Calculations with LDA in GPAW have given us the maximum zone-centre phonon frequency without LO shift, Fermi velocity, lattice parameter a and density of states near the Fermi level of 10 crystals of the Cu3Au type, which are set out in the table below.

| crystal | max. phonon at Γ, no LO shift (cm⁻¹) | mean Fermi velocity (×10⁵ m/s) | a (Å) | DOS within 0.2 eV of the Fermi level (states/eV per atom) |
|---|---|---|---|---|
| Al3Rh | 370.40 | 6.50 | 3.8184 | 0.311 |
| MgIn3 | 169.78 | 13.06 | 4.4931 | 0.370 |
| VZn3 | 288.18 | 3.84 | 3.7100 | 0.453 |
| Au3Pt | 169.29 | 6.86 | 4.0260 | 0.480 |
| YAu3 | 154.83 | 6.93 | 4.2449 | 0.533 |
| TiPd3 | 225.74 | 2.15 | 3.8331 | 0.542 |
| AgMo3 | 239.68 | 6.42 | 3.9160 | 0.598 |
| LuPd3 | 190.16 | 3.92 | 3.9785 | 0.630 |
| Pd3Pt | 231.38 | 2.92 | 3.8504 | 1.862 |
| AuRh3 | 219.48 | 2.84 | 3.8454 | 1.999 |

The highest maximum zone-centre phonon frequency without LO shift in the table belongs to Al3Rh (370.40 cm⁻¹), and the lowest to YAu3 (154.83 cm⁻¹). On the whole, crystals with a larger lattice parameter a tend to have a lower maximum zone-centre phonon frequency without LO shift, although the trend is not without exceptions.

The comparison between AgMo3 and TiPd3 runs the other way. Although the lattice parameter a of AgMo3 is larger, at 3.9160 Å against 3.8331 Å, its maximum zone-centre phonon frequency without LO shift is higher, at 239.68 cm⁻¹ against 225.74 cm⁻¹. Al3Rh and AuRh3 have almost the same lattice parameter a (3.8184 Å and 3.8454 Å), yet their maximum zone-centre phonon frequency without LO shift differs clearly, at 370.40 cm⁻¹ and 219.48 cm⁻¹. The mean maximum zone-centre phonon frequency without LO shift of the 3 crystals that contain gold is 181.20 cm⁻¹. The crystals that remain have a mean maximum zone-centre phonon frequency without LO shift of 245.05 cm⁻¹.